## Table of surface energy and mean nearest-neighbour distance for films with (100) faces

Below are the surface energy and mean nearest-neighbour distance for 10 films with (100) faces. I obtained every value from PET-OMat-S calculations run in UPET.

```
crystal        crystal structure   film  surface energy (J/m²)  mean nearest-neighbour distance (Å)
CoNiB2(100)               Pmn2_1  7.4 Å                  2.699                                 1.94
PtRu(100)                 Pmn2_1  5.4 Å                  2.425                                 2.56
CoCu4(100)                  C2/m  3.7 Å                  1.779                                 2.48
Hf2Si3Ge(100)                 C2  8.8 Å                  1.554                                 2.61
Si5Ge2C(100)                 I-4  7.9 Å                  1.345                                 2.14
Si3Pb2C5(100)                 C2  7.5 Å                  1.282                                 1.88
NiRuSi4(100)                C2/m  6.3 Å                  1.219                                 2.35
TaAs2(100)                  C2/m  8.1 Å                  1.218                                 2.62
GaIn4P5(100)                Imm2  8.2 Å                  0.584                                 2.48
Al2O3(100)                  C2/m  5.8 Å                  0.570                                 1.80
```

As far as these results go, there is no clear link between surface energy and mean nearest-neighbour distance.